The rows hold 10 crystals of three elements. Their band gaps are calculated values, obtained with HSE06@PBE in GPAW 26.7.0. The geometries come from an earlier relaxation with PBE. The mean atomic masses need no calculation. The formulas fix them.

| crystal | structure | band gap (eV) | mean atomic mass (u) |
|---|---|---|---|
| Pb2SeS | R3m | 1.16 | 131 |
| Zr3HfSe8 | P-42m | 1.52 | 90 |
| ZnCdSe2 | I-42d | 1.60 | 84 |
| CaSnS3 | R3m | 0.77 | 51 |
| Li3PSe4 | I-42m | 2.86 | 46 |
| Mg3Se2S | Imm2 | 3.54 | 44 |
| GaAlP2 | Cm | 2.39 | 40 |
| LiGaS2 | I-42d | 3.84 | 35 |
| Si3SnO8 | Cmmm | 5.04 | 28 |
| Na3LiCl4 | P-43m | 6.27 | 27 |

At the top for band gap stands Na3LiCl4, with 6.27 eV. At the bottom stands CaSnS3, with 0.77 eV. Crystals with a higher mean atomic mass tend to have a smaller band gap. Zr3HfSe8 breaks the tendency. With 90 u, its mean atomic mass is higher than the 51 u of CaSnS3. Its band gap of 1.52 eV is larger than the 0.77 eV of CaSnS3. Of the crystals, 3 contain lithium. Their mean band gap is 4.32 eV, against 2.29 eV for the others.